The values in this table come from PBE calculations in VASP 6.6.1 and cover the lattice parameter a and Fermi velocity of 8 crystals of the CdI2 type that contain iridium. The mean atomic mass column derives from the formula of each crystal, not from the calculations.

```
crystal  a (Å)  mean Fermi velocity (×10⁵ m/s)  mean atomic mass (u)
IrTe2    3.984                             5.3                   149
RhIr2    2.727                             6.0                   162
Ir2Ru    2.719                             6.3                   162
Rh2Ir    2.717                             5.2                   133
IrRu2    2.705                             5.8                   131
NiIr2    2.700                             3.8                   148
CoIr2    2.693                             4.4                   148
Co2Ir    2.628                             3.1                   103
```

Ranking the crystals by Fermi velocity and by lattice parameter a gives broadly similar orders, with a higher Fermi velocity usually meaning a larger lattice parameter a. Counter to this tendency, the lattice parameter a of Ir2Ru (2.719 Å) is smaller than that of IrTe2 (3.984 Å), even though the Fermi velocity of Ir2Ru is higher (6.3 ×10⁵ m/s vs 5.3 ×10⁵ m/s). Of all entries, IrTe2 reaches the largest lattice parameter a (3.984 Å), while Co2Ir shows the smallest (2.628 Å). A close match in Fermi velocity (5.3 ×10⁵ m/s for IrTe2, 5.2 ×10⁵ m/s for Rh2Ir) comes with a clear difference in lattice parameter a (3.984 Å for IrTe2, 2.717 Å for Rh2Ir).